**Calculated density of states near the Fermi level and change in volume per atom of point defects in crystals that contain arsenic**

I ran PBEsol calculations in VASP for 11 point defects in crystals that contain arsenic. The table gives the resulting density of states near the Fermi level and change in volume per atom for each of them.

| crystal | crystal structure | defect | DOS within 0.4 eV of the Fermi level (states/eV per atom) | change in volume (%) |
|---|---|---|---|---|
| CuAsS | Pnma | 25% Zn | 0.13 | 2.22 |
| MoAs2 | C2/m | 25% Ta | 0.42 | 1.78 |
| In3Sb2As | P3m1 | Se-doped, cell of 24 atoms | 0.12 | 1.37 |
| Al3InAsN3 | P3m1 | Sn-doped, +3% biaxial strain in the (0001) plane, cell of 32 atoms | 0.14 | 0.44 |
| GaPd5As | P4/mmm | Ge-doped, cell of 28 atoms | 0.22 | 0.18 |
| Ta2AsP | Imm2 | 25% Nb | 0.21 | 0.14 |
| CdSnAs2 | R-3m | In-doped, cell of 28 atoms | 0.51 | -0.17 |
| YCuAs2 | P4/nmm | P-doped, cell of 32 atoms | 0.24 | -0.56 |
| GaBAsP | R3m | Si-doped, cell of 28 atoms | 0.13 | -1.24 |
| BaNi2As2 | I4/mmm | 25% P | 0.70 | -1.78 |
| Ga2SbAs | R3m | Si-doped, cell of 32 atoms | 0.12 | -2.17 |

I find no clear connection between density of states near the Fermi level and change in volume per atom among these crystals.